Data set: density and elastic constant C44 of crystals of space group P4/mmm that contain antimony

The data set covers 13 crystals of space group P4/mmm that contain antimony. For each of them the density and elastic constant C44 were calculated in MACE with MACE-MPA-0, and the results are listed in the table.

| crystal | density (g/cm³) | C44 (GPa) |
|---|---|---|
| GaInSb2 | 6.712 | 8.7 |
| Co6PbSb | 10.679 | 79.5 |
| BaSrBiSb5 | 6.963 | 10.3 |
| Cs2AuSbI6 | 4.926 | 5.4 |
| Ni6PbSb | 10.620 | 78.3 |
| Ba2NbSbO6 | 6.253 | 44.0 |
| Ca2CuSbO4 | 4.832 | 11.3 |
| SbBrO2 | 4.650 | 19.7 |
| Cs2AgSbI6 | 4.555 | 5.4 |
| Ba3CaSb2O | 3.980 | 0.6 |
| Pt6PbSb | 17.921 | 26.5 |
| BaSrBi5Sb | 8.694 | 14.1 |
| ZrZn4Sb2As2 | 6.025 | 16.9 |

In general, the density follows the elastic constant C44: where the elastic constant C44 is higher, the density is usually higher too. One departure from this trend is SbBrO2: its elastic constant C44 of 19.7 GPa is higher than that of GaInSb2 (8.7 GPa), yet its density, 4.650 g/cm³, is lower than the 6.712 g/cm³ of GaInSb2. Another case of this kind involves Ba2NbSbO6 and BaSrBi5Sb. With 44.0 GPa, the elastic constant C44 of Ba2NbSbO6 is higher than the 14.1 GPa found for BaSrBi5Sb, and yet the density of Ba2NbSbO6 (6.253 g/cm³) is lower than that of BaSrBi5Sb (8.694 g/cm³). Among the crystals listed, the highest density belongs to Pt6PbSb (17.921 g/cm³) and the lowest density to Ba3CaSb2O (3.980 g/cm³).